### Crystals of space group P4/mmm: calculated elastic constant C13, mean nearest-neighbour distance and Young's modulus

Listed below are the calculated elastic constant C13, mean nearest-neighbour distance and Young's modulus of 16 crystals of space group P4/mmm. All values come from MACE-MPA-0 calculations carried out in MACE.

```
crystal     C13 (GPa)  mean nearest-neighbour distance (Å)  Young's modulus (GPa)
Co2RhW          197.8                               2.6125                  401.7
TaCo2Ir         208.8                               2.6478                  375.5
NbWGe4           84.8                               2.7405                  265.6
Sr2TaAlO6        96.0                               2.1070                  249.7
KYTi2O6         115.3                               2.0973                  248.8
Al4CoNi2Pt      165.3                               2.5148                  179.8
Ba2ScBiO6        53.4                               2.2814                  165.6
NbCrN2          113.5                               2.1512                  155.3
BaHfSO2          37.6                               2.3823                  140.3
NaRu2BiO6       150.5                               2.1210                  124.1
TiVSi2           15.8                               2.4653                  122.0
Al2Pt            99.1                               2.5823                  111.4
NaInO            22.8                               2.2617                   94.3
SrCu3O4          24.4                               2.0347                   87.7
LiHgO            31.2                               2.1761                   79.5
CaTiTeO2          8.3                               2.3415                   77.7
```

In most cases, the crystals with a higher Young's modulus are also those with a higher elastic constant C13. An exception is found in NbWGe4 and NaRu2BiO6: although the Young's modulus of NbWGe4 is higher (265.6 GPa against 124.1 GPa), its elastic constant C13 is lower than that of NaRu2BiO6 (84.8 GPa against 150.5 GPa). Averaged over the 3 crystals that contain cobalt, the elastic constant C13 is 190.6 GPa. For the remaining crystals the mean is 65.6 GPa.